The following entries cover 15 films that contain magnesium. Their ionisation energy, electron affinity and band gap are calculated values, obtained with HSE06@PBE in GPAW. All structures used here had first been relaxed with r2SCAN.

| crystal | crystal structure | film | ionisation energy (eV) | electron affinity (eV) | band gap (eV) |
|---|---|---|---|---|---|
| Mg2Cd2HgTeSe4(100) | C2 | 4.8 Å | 6.22 | 4.122 | 2.1 |
| MgSe(110) | zinc blende | 4.2 Å | 7.07 | 3.024 | 4.0 |
| MgPbSe2(11-20) | R-3m | 8.1 Å | 5.55 | 3.170 | 2.4 |
| Mg2SnS3(10-10) | P-3m1 | 13.1 Å | 4.64 | 2.981 | 1.7 |
| MgF2(001) | rutile | 7.5 Å | 9.59 | 1.450 | 8.1 |
| MgCd5SeS5(10-10) | P31m | 6.2 Å | 6.73 | 3.676 | 3.1 |
| Mg3HgSe2S2(11-20) | P3m1 | 6.2 Å | 6.53 | 3.526 | 3.0 |
| Mg3ZnCd2Te6(010) | Cm | 13.6 Å | 5.93 | 3.446 | 2.5 |
| MgZn2O3(010) | Imm2 | 9.7 Å | 7.60 | 4.090 | 3.5 |
| Mg4Zn3O7(100) | C2/m | 9.5 Å | 5.72 | 2.388 | 3.3 |
| NaMgSb(100) | P4/nmm | 11.5 Å | 4.50 | 3.074 | 1.4 |
| MgInBr3(001) | Pnma | 7.6 Å | 6.61 | 2.756 | 3.9 |
| MgO(001) | rock salt | 4.2 Å | 6.53 | 1.600 | 4.9 |
| MgCd2S3(010) | Imm2 | 12.2 Å | 6.96 | 4.011 | 2.9 |
| MgPbS2(010) | Pmmn | 11.4 Å | 4.99 | 2.817 | 2.2 |

- As a rule, though not without exceptions, the crystals whose ionisation energy is higher also have the larger band gap.
- Compared with MgO(001), MgCd2S3(010) has the higher ionisation energy (6.96 eV against 6.53 eV) and yet the smaller band gap (2.9 eV against 4.9 eV).
- Mg2Cd2HgTeSe4(100) and MgPbSe2(11-20) also depart from the tendency: Mg2Cd2HgTeSe4(100) has the higher ionisation energy (6.22 eV against 5.55 eV), yet its band gap of 2.1 eV is smaller than the 2.4 eV of MgPbSe2(11-20).